## Elastic constant C33, elastic constant C11, band gap and shear modulus of crystals that contain tellurium

This table covers 15 crystals that contain tellurium and gives elastic constant C33, elastic constant C11, band gap and shear modulus for each. The values come from PBE calculations run in GPAW 26.7.0.

| crystal | structure | C33 (GPa) | C11 (GPa) | band gap (eV) | shear modulus (GPa) |
|---|---|---|---|---|---|
| Sn2TeS | P4/mmm | 117.5 | 82 | 0.00 | 27.2 |
| MgSnTe2 | P4/mmm | 102.1 | 76 | 0.00 | 25.6 |
| Zn3Te2Se | P6_3mc | 95.8 | 80 | 0.56 | 23.2 |
| Ge2TeSe | R-3m | 91.0 | 108 | 0.28 | 42.8 |
| AlInTe3 | P6_3/mmc | 88.3 | 54 | 0.00 | 11.0 |
| Ca3Te2Se | P-6m2 | 86.9 | 67 | 1.67 | 22.6 |
| NbTe4 | P4/mcc | 80.0 | 69 | 0.00 | 20.6 |
| CdPbTe2 | R-3m | 62.3 | 65 | 0.00 | 17.5 |
| HgCdTe2 | P3m1 | 60.8 | 52 | 0.00 | 13.0 |
| MgHg2Te2Se | P3m1 | 60.3 | 57 | 0.00 | 12.7 |
| Mg2HgTe2Se | I-4m2 | 42.8 | 61 | 0.79 | 13.7 |
| LiInTe2 | I-42d | 36.3 | 32 | 1.41 | 10.8 |
| GeSnTeSe | R3m | 35.9 | 80 | 0.42 | 21.6 |
| Ge4TeSe3 | R3m | 32.1 | 86 | 0.33 | 21.3 |
| ZrSiTe | P4/nmm | 21.2 | 174 | 0.00 | 35.8 |

Ge2TeSe has the highest shear modulus in the table, 42.8 GPa. LiInTe2 has the lowest shear modulus, 10.8 GPa. Where the shear modulus is higher, the elastic constant C11 is mostly higher too.

One exception is MgSnTe2. Its shear modulus is higher than that of Ge4TeSe3, 25.6 GPa against 21.3 GPa. Yet its elastic constant C11 is lower, 76 GPa against 86 GPa. Split the table. The 3 crystals that contain mercury average 13.1 GPa in shear modulus, the remaining ones 23.3 GPa.